For 17 crystals that contain oxygen, we worked out the mean nearest-neighbour distance, bulk modulus, maximum zone-centre phonon frequency without LO shift and Debye temperature. The method was MACE-MPA-0, and the program was MACE. The table shows the values.

| crystal | mean nearest-neighbour distance (Å) | bulk modulus (GPa) | max. phonon at Γ, no LO shift (cm⁻¹) | elastic Debye temperature (K) |
|---|---|---|---|---|
| ZnHgC2O6 (R-3) | 1.494 | 100.1 | 1332.58 | 307 |
| Na7AgB4O10 (P1) | 1.741 | 50.0 | 1298.66 | 389 |
| HfSiN2O (Cc) | 1.732 | 122.3 | 921.45 | 415 |
| KSn2BiO6 (Fm-3m) | 2.203 | 162.6 | 820.33 | 473 |
| ZrWBi2O8 (C2) | 2.030 | 91.6 | 768.57 | 320 |
| Hf3NbO8 (P4/mmm) | 2.184 | 264.9 | 681.65 | 490 |
| Sr2NbRuO6 (C2/m) | 2.128 | 152.8 | 679.93 | 400 |
| In4GeO8 (C2/m) | 2.029 | 76.4 | 671.38 | 358 |
| Al2GaInO6 (R3) | 1.922 | 195.3 | 669.99 | 638 |
| Ba3HfSn2O9 (P4/mmm) | 2.264 | 141.1 | 666.84 | 465 |
| GaCuO2 (P6_3/mmc) | 1.909 | 131.0 | 663.14 | 431 |
| Ga2CuAuO4 (P-6m2) | 1.984 | 126.9 | 638.15 | 349 |
| LaIrPb2O6 (R-3) | 2.147 | 80.0 | 610.93 | 226 |
| GaIn3Cd2O8 (R-3m) | 2.125 | 131.2 | 590.18 | 370 |
| Mg3Cu5O8 (Pm) | 1.963 | 120.0 | 528.03 | 333 |
| Zn2CdCoO4 (Pm) | 2.017 | 114.6 | 499.53 | 330 |
| LiScO2 (P-6m2) | 2.065 | 109.6 | 459.68 | 562 |

Of all the crystals, Al2GaInO6 has the highest Debye temperature (638 K). LaIrPb2O6 has the lowest Debye temperature (226 K). The Debye temperature and the bulk modulus tend to rise together. A crystal with a higher Debye temperature usually has a higher bulk modulus too. An exception is LiScO2. Its Debye temperature is higher than that of Sr2NbRuO6, at 562 K against 400 K. Its bulk modulus is lower, though, at 109.6 GPa against 152.8 GPa. Na7AgB4O10 and Zn2CdCoO4 do not follow the trend either. The bulk modulus of Na7AgB4O10 (50.0 GPa) is lower than the bulk modulus of Zn2CdCoO4 (114.6 GPa). This is even though the Debye temperature of Na7AgB4O10 (389 K) is higher than that of Zn2CdCoO4 (330 K).